Crystals that contain lithium and their calculated elastic constant C33, Poisson's ratio, longitudinal speed of sound and effective hole mass

The table lists the elastic constant C33, Poisson's ratio, longitudinal speed of sound and effective hole mass of 13 crystals that contain lithium. All values were calculated with PBEsol in VASP 6.6.1.

| crystal | structure | C33 (GPa) | Poisson's ratio | longitudinal speed of sound (km/s) | hole mass (mₑ) |
|---|---|---|---|---|---|
| Li5GaTeN2 | P4/mmm | 151.4 | 0.26 | 4.762 | 0.58 |
| BaLi2Ta2O7 | I4/mmm | 96.3 | 0.22 | 5.594 | 1.42 |
| LiRuN | P6_3mc | 87.9 | 0.35 | 5.320 | 0.58 |
| Li2ScInO4 | I-4m2 | 86.8 | 0.26 | 6.397 | 0.85 |
| LiTaTe2 | P6_3/mmc | 78.7 | 0.23 | 3.564 | 0.90 |
| Li6NCl3 | P-3m1 | 71.8 | 0.21 | 6.282 | 1.14 |
| NaLiSe | P4/nmm | 55.7 | 0.24 | 4.427 | 0.74 |
| NaLi5Bi2 | P3m1 | 53.1 | 0.20 | 3.316 | 0.19 |
| LiSbTe2 | P-3m1 | 49.9 | 0.25 | 3.300 | 0.27 |
| LiMgSb | P6_3mc | 43.8 | 0.29 | 3.970 | 0.22 |
| LiGaTe2 | I-42d | 41.5 | 0.32 | 3.133 | 0.32 |
| Li2Be2SbAs | P-6m2 | 37.7 | 0.21 | 4.833 | 0.31 |
| LiAuI2 | R3m | 28.5 | 0.39 | 2.350 | 0.20 |

Crystals with a higher longitudinal speed of sound tend to have a larger effective hole mass. Li2Be2SbAs runs against this tendency when compared with LiTaTe2. Its longitudinal speed of sound is higher, with 4.833 km/s as opposed to 3.564 km/s. Its effective hole mass, however, is smaller, with 0.31 mₑ as opposed to 0.90 mₑ. The 3 crystals that contain antimony have a mean effective hole mass of 0.27 mₑ. The remaining crystals average 0.69 mₑ.